Survey of change in volume per atom and distance to the site's neighbours across point defects in crystals that contain chlorine

The table below gives the change in volume per atom and distance to the site's neighbours of 11 point defects in crystals that contain chlorine, calculated with MACE-MPA-0 in MACE.

```
crystal    crystal structure                                          defect  change in volume (%)  mean distance to neighbours (Å)
Cu4I3Cl                P-42m  16.7% S, −1% biaxial strain in the (001) plane                -3.472                           2.2180
CsCl               CsCl type                                        12.5% Ba                -2.697                           3.4385
KCl                CsCl type                       O-doped, cell of 32 atoms                -0.857                           3.1309
Na6MnCl8               Fm-3m                                        8.33% Mg                -0.666                           2.5852
PbSbClO2                Cmcm                      Cu-doped, cell of 30 atoms                -0.385                           2.0029
LaCl3                 P6_3/m                      Se-doped, cell of 24 atoms                 0.733                           3.3583
SrBiClO2                Cmcm                                          25% Se                 0.826                           3.6765
CoCl2                  I-42d                      In-doped, cell of 30 atoms                 2.344                           2.4346
Ac2BrClO2               P4mm                       I-doped, cell of 24 atoms                 3.015                           3.7568
K4I3Cl                 Pm-3m                      Se-doped, cell of 32 atoms                 3.295                           3.3285
Ti2NCl                 P-6m2                       O-doped, cell of 36 atoms                 4.182                           2.2398
```

At 3.7568 Å, the distance to the site's neighbours of I-doped Ac2BrClO2 exceeds that of every other entry, and at 2.0029 Å, the distance to the site's neighbours of Cu-doped PbSbClO2 is below all the rest. The distance to the site's neighbours and the change in volume per atom do not appear to be related in any consistent way here. Although the distance to the site's neighbours of Cu4I3Cl with 16.7% S (2.2180 Å) is close to that of O-doped Ti2NCl (2.2398 Å), their changes in volume per atom differ markedly: -3.472 % against 4.182 %.